**How crystals of three elements differ in effective electron mass and band gap**

Calculations with HSE06+D3(BJ) in VASP 6.6.1 give the effective electron mass and band gap of 13 crystals of three elements, collected in the table below. The structures themselves come from an earlier relaxation with r2SCAN+D3(BJ). Of all the numbers in the table, only the mean atomic mass is fixed by the formula instead of calculated.

```
crystal,mean atomic mass (u),electron mass (mₑ),band gap (eV)
H16C11S2 (P-1),7.3,2.3,2.7
Te2H16C11 (P-1),13.9,2.1,1.0
SiGeS4 (I4_1/a),38.2,0.4,2.3
Hg2SeS (P2_1/m),128.1,0.4,2.1
Sn4TeS7 (P3m1),68.9,0.4,1.5
SiGe3S8 (I-42m),41.9,0.3,2.3
Hg4Se3S (Pm),133.9,0.3,1.9
Ga2TeSe (P-3m1),86.5,0.1,1.3
W2TeS3 (C2/m),98.6,0.5,1.2
Si3GeS8 (I-42m),34.4,0.5,2.4
H16C11O2 (P-1),6.2,1.0,4.1
Hg4SeS3 (Pm),122.2,0.5,2.2
H16Se2C11 (P-1),10.6,5.0,2.3
```

As a rule, the effective electron mass falls as the mean atomic mass rises in this table. Not every pair fits. With a mean atomic mass of 122.2 u, Hg4SeS3 is ahead of SiGe3S8 at 41.9 u, but its effective electron mass of 0.5 mₑ is larger than the 0.3 mₑ of SiGe3S8. For effective electron mass, the 4 crystals that contain carbon average 2.6 mₑ, against 0.4 mₑ for the others.